## The mean nearest-neighbour distance, electron affinity and minimum direct gap of single layers

The table lists the mean nearest-neighbour distance, electron affinity and minimum direct gap of 13 single layers. All values were calculated with rSCAN in GPAW.

```
crystal  mean nearest-neighbour distance (Å)  electron affinity (eV)  minimum direct gap (eV)
BN                                    1.4410                     0.9                      5.4
AlN                                   1.7938                     2.2                      4.1
CaI2                                  3.1505                     2.7                      4.9
PbSe                                  2.7853                     3.0                      1.6
GaN                                   1.8659                     3.1                      2.9
AlBAs2                                2.0545                     3.6                      1.8
GaSe                                  2.4531                     3.7                      2.5
ZnCdI4                                2.8954                     4.0                      2.7
AlBSb2                                2.2523                     4.1                      1.2
MoSe2                                 2.5281                     4.1                      1.5
Bi2Te3                                3.1056                     4.5                      1.5
Hf2Se3S                               2.6068                     5.0                      1.1
Bi2Se3                                2.9032                     5.1                      1.5
```

The electron affinity ranges from 0.9 eV for BN to 5.1 eV for Bi2Se3. Crystals with a larger electron affinity mostly have a smaller minimum direct gap. Check ZnCdI4 and PbSe for yourself. ZnCdI4 has the larger electron affinity (4.0 eV, against 3.0 eV for PbSe), yet its minimum direct gap (2.7 eV) is larger than that of PbSe (1.6 eV). Bi2Se3 and AlBSb2 form another exception. Bi2Se3 has the larger electron affinity, 5.1 eV against 4.1 eV. Its minimum direct gap is nonetheless larger, 1.5 eV against 1.2 eV.